Calculations with PBEsol in VASP supplied the Fermi velocity, volume per atom and density of states near the Fermi level shown here for 9 crystals that contain indium. The mean atomic mass needs no calculation beyond the formula itself.

| crystal | structure | mean atomic mass (u) | mean Fermi velocity (×10⁵ m/s) | volume per atom (Å³) | DOS within 0.2 eV of the Fermi level (states/eV per atom) |
|---|---|---|---|---|---|
| InPdSn2 | P-3m1 | 114.7 | 7.31 | 23.66 | 0.4 |
| InCu2 | I4/mmm | 80.6 | 11.80 | 14.55 | 0.2 |
| TiInP2 | P4/mmm | 56.2 | 5.22 | 18.00 | 0.5 |
| NaInPtPb | F-43m | 135.0 | 8.66 | 20.33 | 0.3 |
| InAg | Imma | 111.3 | 10.66 | 20.27 | 0.3 |
| InCd2 | I4/mmm | 113.2 | 12.11 | 22.98 | 0.4 |
| LiInCuAu | F-43m | 95.6 | 12.33 | 15.17 | 0.3 |
| InMo3 | Fm-3m | 100.7 | 3.83 | 16.39 | 0.8 |
| In2Ag | CdI2 type | 112.5 | 10.82 | 21.82 | 0.3 |

Crystals with a larger volume per atom mostly have a higher mean atomic mass as well, though not without exceptions. For TiInP2 (volume per atom 18.00 Å³, mean atomic mass 56.2 u) and LiInCuAu (volume per atom 15.17 Å³, mean atomic mass 95.6 u), the tendency fails: the larger volume per atom belongs to TiInP2, yet its mean atomic mass is lower. InCd2 is another exception: its volume per atom is larger than that of NaInPtPb (22.98 Å³ vs. 20.33 Å³), yet its mean atomic mass is lower (113.2 u vs. 135.0 u). InPdSn2 has the largest volume per atom in the table, at 23.66 Å³, and InCu2 the smallest, at 14.55 Å³.